This table collects calculated formation energy, density, mean nearest-neighbour distance and band gap for 6 crystals that contain gold, obtained with r2SCAN+D4 in the unnamed plane-wave code.

| crystal | structure | formation energy (eV/atom) | density (g/cm³) | mean nearest-neighbour distance (Å) | band gap (eV) |
|---|---|---|---|---|---|
| KAuS | Cmcm | −0.885 | 5.53 | 2.61 | 2.435 |
| Ga2Au2Se3S | P3m1 | −0.171 | 6.88 | 2.48 | 0.000 |
| GaAuS2 | I-42d | −0.498 | 6.57 | 2.34 | 0.408 |
| AlAuS2 | P6_3/mmc | −0.918 | 6.25 | 2.32 | 1.930 |
| InAu3O2 | Cmme | −0.121 | 10.91 | 2.07 | 0.000 |
| Au2SO4 | Fddd | −0.695 | 7.19 | 1.65 | 1.313 |

Most crystals with a higher density show a smaller band gap, although the pattern is not strict. Against this tendency, Au2SO4 combines a higher density than Ga2Au2Se3S (7.19 g/cm³ against 6.88 g/cm³) with a band gap that is larger (1.313 eV against 0.000 eV). Of all entries, InAu3O2 has the highest density, 10.91 g/cm³, and KAuS the lowest, 5.53 g/cm³.